For this table we took 14 crystals that contain aluminium and ran PBE+D4 calculations in CP2K to get their minimum direct gaps. The geometries came from an earlier relaxation with PBE. The mean atomic mass column came from the formulas, not from the calculations.

| crystal | mean atomic mass (u) | minimum direct gap (eV) |
|---|---|---|
| AlInHgSe2S2 (C2) | 81 | 1.28 |
| AlGa4Sb3AsP (Cm) | 78 | 0.18 |
| AlGa2As3 (P3m1) | 65 | 0.47 |
| Al5Sb2As3 (Imm2) | 60 | 0.84 |
| LuAlO3 (R3c) | 50 | 5.20 |
| AlIn2N3 (Cmc2_1) | 50 | 0.93 |
| Al4Ga4As3P5 (Cm) | 48 | 1.31 |
| Al4InAs2P3 (Cm) | 47 | 1.49 |
| LaAlO3 (cubic perovskite) | 43 | 3.47 |
| Al5As3P2 (R3m) | 42 | 2.02 |
| Al4GaP5 (R3m) | 33 | 2.10 |
| GaAlN2 (P3m1) | 31 | 2.35 |
| AlGaO3 (C2/m) | 29 | 2.99 |
| Al2GaN3 (Cm) | 28 | 3.23 |

Crystals whose minimum direct gap was larger usually had a mean atomic mass that was lower, with some exceptions. Take LuAlO3 and Al4GaP5. LuAlO3 had a larger minimum direct gap (5.20 eV vs. 2.10 eV) but a higher mean atomic mass (50 u vs. 33 u), which went against the trend.

LaAlO3 and GaAlN2 broke the pattern too: LaAlO3 had the larger minimum direct gap, 3.47 eV against 2.35 eV, yet its mean atomic mass was higher, 43 u against 31 u. Of all the crystals, LuAlO3 had the largest minimum direct gap, 5.20 eV, and AlGa4Sb3AsP had the smallest minimum direct gap, 0.18 eV.

Calculations of this sort did not show which of these crystals can be made, and some of them have only ever existed on paper.